### Calculated electron affinity, ionisation energy and band gap of films that contain phosphorus

The table below lists the electron affinity, ionisation energy and band gap of 7 films that contain phosphorus. I calculate all values with PBE+D3(BJ) in VASP. For the structures, I rely on relaxations done with PBE before the present calculations.

| crystal | crystal structure | film | electron affinity (eV) | ionisation energy (eV) | band gap (eV) |
|---|---|---|---|---|---|
| Al4AsP3(11-20) | R3m | 3.9 Å | 3.7 | 5.93 | 2.19 |
| Al5As2P3(11-20) | R3m | 4.0 Å | 3.7 | 5.86 | 2.12 |
| Al2InP3(100) | Cmc2_1 | 6.0 Å | 4.5 | 5.82 | 1.34 |
| Al2AsP(11-20) | P3m1 | 9.9 Å | 3.9 | 5.56 | 1.67 |
| AlInSbP(11-20) | P3m1 | 8.5 Å | 3.9 | 4.87 | 0.94 |
| InBP2(11-20) | P3m1 | 7.3 Å | 4.2 | 4.84 | 0.60 |
| Na3P(0001) | P6_3/mmc | 17.7 Å | 2.2 | 2.67 | 0.45 |

Crystals with a higher ionisation energy mostly have a larger band gap as well, though not without exception. Al2InP3(100) and Al2AsP(11-20) go against this: Al2InP3(100) has the higher ionisation energy (5.82 eV against 5.56 eV), yet its band gap is smaller, 1.34 eV against 1.67 eV. Of all the crystals here, Al4AsP3(11-20) comes out with the highest ionisation energy (5.93 eV), while Na3P(0001) has the lowest (2.67 eV).